Listed below are the calculated mean nearest-neighbour distance, formation energy and density of 6 crystals of space group P3m1. The calculations were done with PBE in GPAW. The column with the mean atomic mass contains no calculated values. These follow from the formula of each crystal.

| crystal | mean nearest-neighbour distance (Å) | formation energy (eV/atom) | mean atomic mass (u) | density (g/cm³) |
|---|---|---|---|---|
| AlIn2P3 | 2.47 | -0.3576 | 58.26 | 3.966 |
| Al3GaSb2As2 | 2.55 | -0.2603 | 68.00 | 4.201 |
| Cd5HgTe3S3 | 2.66 | -0.4382 | 103.47 | 5.561 |
| NbGaGeC | 2.22 | 0.2525 | 61.82 | 5.866 |
| Zn2Hg2SeS3 | 2.45 | -0.4540 | 88.39 | 6.048 |
| SnC | 2.20 | 0.7376 | 65.36 | 6.637 |

The mean nearest-neighbour distance ranges from 2.20 Å for SnC to 2.66 Å for Cd5HgTe3S3. In most cases, a larger mean nearest-neighbour distance goes together with a lower density. Cd5HgTe3S3 is an exception to this trend: its mean nearest-neighbour distance is larger than that of AlIn2P3 (2.66 Å against 2.47 Å), yet its density is higher (5.561 g/cm³ against 3.966 g/cm³).

Calculations of this kind do not show whether all of these crystals can be made, and some of them exist only on paper.